We ran r2SCAN calculations in VASP on 9 films that contain zirconium, and what you see in the table are the resulting surface energy, mean nearest-neighbour distance, ionisation energy and minimum direct gap.

```
crystal,crystal structure,film,surface energy (J/m²),mean nearest-neighbour distance (Å),ionisation energy (eV),minimum direct gap (eV)
CaZrNi2Sb2(11-20),R3m,6.5 Å,1.3,2.57,3.94,0.2
ZrHfSe4(010),P2_1/m,4.0 Å,0.3,2.53,6.24,1.9
ZrSeS(110),Imma,10.7 Å,0.5,2.52,6.02,0.9
ZrS2(100),Pca2_1,12.8 Å,1.0,2.48,4.43,1.6
ZrSeO(100),P4/nmm,5.5 Å,1.1,2.32,5.10,1.2
ZrHfO4(100),Cmmm,10.2 Å,1.3,2.02,7.27,3.1
ZrO2(110),I4_1/amd,7.1 Å,1.8,2.00,6.12,3.8
ZrTiO4(001),C2/m,21.7 Å,1.4,1.94,6.48,3.2
ZrGeO4(001),I4_1/a,7.9 Å,1.1,1.83,7.83,4.5
```

Among these crystals, CaZrNi2Sb2(11-20) has the largest mean nearest-neighbour distance, 2.57 Å, while ZrGeO4(001) has the smallest, 1.83 Å. A crystal with a larger mean nearest-neighbour distance here usually has a smaller minimum direct gap, though it isn't a strict rule. Not every crystal fits, though. ZrHfSe4(010) has a mean nearest-neighbour distance of 2.53 Å against 2.32 Å for ZrSeO(100), but its minimum direct gap, at 1.9 eV, is larger than the 1.2 eV of ZrSeO(100).